Listed below are 7 sheets that contain sulfur together with their band gap, electron affinity and mean nearest-neighbour distance, as calculated with PBE using SIESTA 5.4.2.

| crystal | band gap (eV) | electron affinity (eV) | mean nearest-neighbour distance (Å) |
|---|---|---|---|
| Bi6Te6SeS2 | 0.97 | 4.507 | 3.071 |
| Bi2Te2S | 0.98 | 4.502 | 3.059 |
| BiSBr | 1.63 | 4.946 | 2.872 |
| NbInS4 | 0.22 | 5.959 | 2.510 |
| PtSn3S8 | 1.59 | 4.838 | 2.505 |
| TiPtSe2S2 | 0.23 | 5.313 | 2.487 |
| ZrMoS4 | 0.00 | 6.187 | 2.471 |

The largest electron affinity in the table belongs to ZrMoS4 (6.187 eV), the smallest to Bi2Te2S (4.502 eV). For most pairs of crystals, the one with the larger electron affinity has the smaller mean nearest-neighbour distance. Bi6Te6SeS2 and Bi2Te2S run against this tendency. Bi6Te6SeS2 has the larger electron affinity of the two (4.507 eV and 4.502 eV), while its mean nearest-neighbour distance is larger (3.071 Å and 3.059 Å). Averaged over the 3 crystals that contain bismuth, the electron affinity is 4.652 eV. For the remaining crystals the mean is 5.574 eV.